Let us work through a set of 10 point defects in crystals that contain silicon. Their gap between filled and empty levels and maximum atomic spin moment were calculated with VASP 6.6.1 at the TASK level and are listed below. The atomic positions and cell shapes were taken from a relaxation with r2SCAN.

```
crystal     crystal structure                              defect  gap between filled and empty levels (eV)  max. spin moment of an atom (μB)
YSiTe3                      –  Y vacancy, sheet, cell of 39 atoms                                     0.000                              0.24
In2Si2O7                 C2/m                              25% Nb                                     0.000                              0.77
Mg2SiO4                 P-3m1          Ga-doped, cell of 42 atoms                                     0.031                              0.19
SiO2                 P4_12_12          Pd-doped, cell of 24 atoms                                     0.300                              0.80
Cd2Si2As3P                 C2          Ge-doped, cell of 32 atoms                                     0.322                              0.28
BeSiN2                 Pna2_1          In-doped, cell of 32 atoms                                     0.000                              0.22
HfSiO4               I4_1/amd                            16.7% Na                                     0.000                              0.46
SiGeN2O                    Cc                              25% Ga                                     0.000                              0.28
Si3N4                    P31c          In-doped, cell of 28 atoms                                     0.000                              0.22
MgSiO3                   C2/c                              25% Sb                                     0.901                              0.25
```

If we sort the crystals by gap between filled and empty levels, the maximum atomic spin moment values come out in no recognisable order. Splitting the table helps here. The 6 crystals that contain oxygen average 0.46 μB in maximum atomic spin moment, while the rest average 0.24 μB.